This table holds calculated ionisation energy and electron affinity for 9 sheets that contain antimony. The calculations were done in VASP 6.6.1 at the r2SCAN+D4 level.

| crystal | form | ionisation energy (eV) | electron affinity (eV) |
|---|---|---|---|
| Sb2S3 | 2 layers | 5.82 | 5.1 |
| Sb2Se3 | 2 layers | 5.37 | 4.9 |
| Sb2AsPSe8 | single layer | 5.44 | 4.7 |
| Sb2TeSe2 | 2 layers | 5.40 | 4.6 |
| Sb2AsPS8 | single layer | 5.80 | 4.6 |
| Bi2Sb2Te3Se3 | 2 layers | 5.21 | 4.6 |
| BiSbTe3 | 2 layers | 5.05 | 4.4 |
| Sb2Te2Se | single layer | 5.08 | 4.2 |
| Sb2Te3 | single layer | 5.09 | 4.2 |

The highest ionisation energy in the table belongs to Sb2S3, at 5.82 eV. The lowest belongs to BiSbTe3, at 5.05 eV. As a rule, the ionisation energy is higher where the electron affinity is larger, though the rule is not strict.

One exception is Sb2Se3. Its electron affinity is larger than that of Sb2AsPS8 (4.9 eV against 4.6 eV), and still its ionisation energy, at 5.37 eV, is lower than that of Sb2AsPS8, at 5.80 eV. The 5 crystals that contain tellurium have a mean ionisation energy of 5.17 eV. For the others, the mean is 5.61 eV.